Comparing band gap, electron affinity and ionisation energy across films with (010) faces

The table lists the band gap, electron affinity and ionisation energy of 9 films with (010) faces. All values were calculated with PBE+U in SIESTA. The structures used here come from an earlier relaxation with PBEsol.

\begin{tabular}{lrrrrr}
\hline
crystal & crystal structure & film & band gap (eV) & electron affinity (eV) & ionisation energy (eV) \\
\hline
Ca3MnO4(010) & C2/m & 8.3 Å & 1.2 & 0.85 & 2.060 \\
Li2FeCoO4(010) & C2/m & 4.2 Å & 0.2 & 4.24 & 4.450 \\
ScIn2Cu3O6(010) & C2/m & 4.9 Å & 0.9 & 3.73 & 4.587 \\
HfTiO4(010) & P2\_12\_12 & 7.6 Å & 2.9 & 3.41 & 6.314 \\
V2O5(010) & Pmmn & 11.5 Å & 1.5 & 4.83 & 6.340 \\
VTlO3(010) & Pbcm & 21.9 Å & 2.8 & 3.83 & 6.675 \\
ZrTiO4(010) & P2\_1/m & 5.8 Å & 4.2 & 3.12 & 7.362 \\
TiGeO4(010) & Cmmm & 6.4 Å & 2.2 & 5.51 & 7.721 \\
TiO2(010) & Pbca & 9.2 Å & 3.1 & 4.73 & 7.796 \\
\hline
\end{tabular}

Crystals with a larger band gap mostly have a higher ionisation energy as well. This is a trend, not a strict rule. HfTiO4(010) does not fit the trend when compared with TiGeO4(010). It has the larger band gap of the two (2.9 eV and 2.2 eV). However, its ionisation energy is lower (6.314 eV and 7.721 eV).